**Table of net spin moments per atom for crystals that contain platinum**

The net spin moments per atom shown here were obtained from PW91 calculations in FLEUR for 7 crystals that contain platinum. The atomic positions and cell shapes came from an earlier relaxation with LDA. The mean atomic mass followed from the formula and was therefore not one of the calculated results.

| crystal | net moment per atom (μB) | mean atomic mass (u) |
|---|---|---|
| NiPt2 (fluorite) | 0.5 | 150 |
| Co2PtIr2Ru (Pm) | 0.5 | 133 |
| CoPtIr (P3m1) | 0.6 | 149 |
| CoNiCuPt (Pmmm) | 0.7 | 94 |
| MnCoNiPt (Pmmm) | 1.1 | 92 |
| FeCoNiPt (Pmmm) | 1.4 | 92 |
| FePt (P4/mmm) | 1.6 | 125 |

I found that a higher mean atomic mass usually went together with a smaller net spin moment per atom. An exception to this was FePt: its mean atomic mass (125 u) was higher than that of MnCoNiPt (92 u), but its net spin moment per atom (1.6 μB) was larger than that of MnCoNiPt (1.1 μB).